Table of effective electron mass, effective hole mass and mean nearest-neighbour distance for crystals that contain nitrogen

We calculated the effective electron mass, effective hole mass and mean nearest-neighbour distance of 9 crystals that contain nitrogen with rev-vdW-DF2, using Quantum ESPRESSO 7.5, and collected the results in this table.

| crystal | structure | electron mass (mₑ) | hole mass (mₑ) | mean nearest-neighbour distance (Å) |
|---|---|---|---|---|
| MoSiH4N2 | Amm2 | 1.65 | 0.995 | 1.64 |
| AlB5N6 | P-62m | 1.00 | 0.919 | 1.49 |
| B6PN5 | R32 | 0.73 | 0.462 | 1.50 |
| BN | Fmm2 | 0.48 | 0.925 | 1.45 |
| GaBN2 | P-62m | 0.40 | 1.177 | 1.57 |
| AlB3PN3 | P-6m2 | 0.32 | 0.535 | 1.79 |
| InBN2 | P-62m | 0.27 | 0.682 | 1.64 |
| Al2B2AsN3 | P-6m2 | 0.16 | 0.166 | 1.90 |
| Al2PN | P-6m2 | 0.15 | 1.312 | 2.12 |

The effective electron mass and the mean nearest-neighbour distance mostly move in opposite directions, so a larger effective electron mass usually means a smaller mean nearest-neighbour distance. Compare MoSiH4N2 with BN. Although the effective electron mass of MoSiH4N2 is larger (1.65 mₑ against 0.48 mₑ), its mean nearest-neighbour distance is larger, at 1.64 Å against 1.45 Å. The largest mean nearest-neighbour distance in the table belongs to Al2PN, at 2.12 Å, and the smallest mean nearest-neighbour distance belongs to BN, at 1.45 Å.

Whether every one of these crystals can be made is not something these calculations show. A few exist only on paper.